Summary of maximum zone-centre phonon frequency without LO shift and transverse speed of sound in crystals of space group Cm

The table lists maximum zone-centre phonon frequency without LO shift and transverse speed of sound for 12 crystals of space group Cm, calculated with SevenNet-l3i5 in SevenNet.

| crystal | max. phonon at Γ, no LO shift (cm⁻¹) | transverse speed of sound (km/s) |
|---|---|---|
| Ge5Te3SeS | 231.69 | 1.51 |
| Mg2Sn2SeS3 | 300.50 | 2.11 |
| Ta2Nb4Se15 | 306.17 | 1.76 |
| Al5CuIr | 394.59 | 2.48 |
| Ta2Nb4S15 | 477.25 | 2.14 |
| Ca2MgCd2HgO6 | 483.22 | 2.07 |
| Al2GaBAs4 | 535.67 | 2.66 |
| Zn4CdGeO6 | 541.58 | 2.03 |
| ScInO3 | 629.03 | 2.72 |
| ZnSnO3 | 644.22 | 2.14 |
| Sc3Al2InN6 | 692.81 | 4.25 |
| SnSiO3 | 1061.04 | 2.61 |

Of all entries, SnSiO3 has the highest maximum zone-centre phonon frequency without LO shift, at 1061.04 cm⁻¹, and Ge5Te3SeS the lowest, at 231.69 cm⁻¹. Where the maximum zone-centre phonon frequency without LO shift is higher, the transverse speed of sound is usually higher too. This does not hold for Zn4CdGeO6 and Al5CuIr. Although Zn4CdGeO6 has the higher maximum zone-centre phonon frequency without LO shift (541.58 cm⁻¹ against 394.59 cm⁻¹), its transverse speed of sound of 2.03 km/s is lower than the 2.48 km/s of Al5CuIr. Likewise, ZnSnO3 has a higher maximum zone-centre phonon frequency without LO shift than Al2GaBAs4 (644.22 cm⁻¹ versus 535.67 cm⁻¹) but a lower transverse speed of sound (2.14 km/s versus 2.66 km/s). Crystals that contain selenium (3 in all) average 279.45 cm⁻¹ in maximum zone-centre phonon frequency without LO shift, against 606.60 cm⁻¹ for the remaining ones.